### Results for point defects in crystals that contain zinc: distance to the site's neighbours, maximum atomic spin moment and change in volume per atom

The table lists the distance to the site's neighbours, maximum atomic spin moment and change in volume per atom of 12 point defects in crystals that contain zinc, which we calculate with r2SCAN+rVV10 in the unnamed plane-wave code.

```
crystal	crystal structure	defect	mean distance to neighbours (Å)	max. spin moment of an atom (μB)	change in volume (%)
Cu2ZnSnS4	I-4	Mn-doped, cell of 32 atoms	2.3868	4.25	0.6
InGaZnO4	R3m	Mn-doped, cell of 49 atoms	2.0662	3.55	-1.1
ZnS	P6_3mc	Ni-doped, cell of 32 atoms	2.2679	1.37	-0.7
ZnSnP2	I-42d	Mo-doped, cell of 40 atoms	2.3707	1.25	-0.9
ZnO	wurtzite	Pt-doped, cell of 36 atoms	2.1635	1.04	1.0
Cu2ZnSnSe4	I-42m	Nb-doped, cell of 40 atoms	2.4852	0.73	-0.6
Mg3Zn2CdO6	P31m	Cu-doped, cell of 36 atoms	1.9648	0.63	-0.1
ZnTe	zinc blende	P-doped, cell of 32 atoms	2.7812	0.42	1.3
ZnAg2I4	Pmn2_1	Bi-doped, cell of 28 atoms	3.1479	0.42	1.6
Zn2GaNO2	Cmc2_1	Cd-doped, cell of 36 atoms	2.1567	0.32	2.0
Zn3Al2Se6	R3	Bi-doped, cell of 44 atoms	2.6454	0.22	1.5
ZnGeN2	R3m	14.3% Ag	2.1721	0.17	1.8
```

The maximum atomic spin moment tends to fall as the change in volume per atom rises: where the change in volume per atom is larger, the maximum atomic spin moment is mostly smaller. The tendency does not hold for Mn-doped Cu2ZnSnS4 and Mo-doped ZnSnP2. Although Mn-doped Cu2ZnSnS4 has the larger change in volume per atom of the two, 0.6 % against -0.9 %, its maximum atomic spin moment of 4.25 μB is larger than the 1.25 μB of Mo-doped ZnSnP2. Of all entries, Mn-doped Cu2ZnSnS4 shows the largest maximum atomic spin moment (4.25 μB) and ZnGeN2 with 14.3% Ag the smallest maximum atomic spin moment (0.17 μB).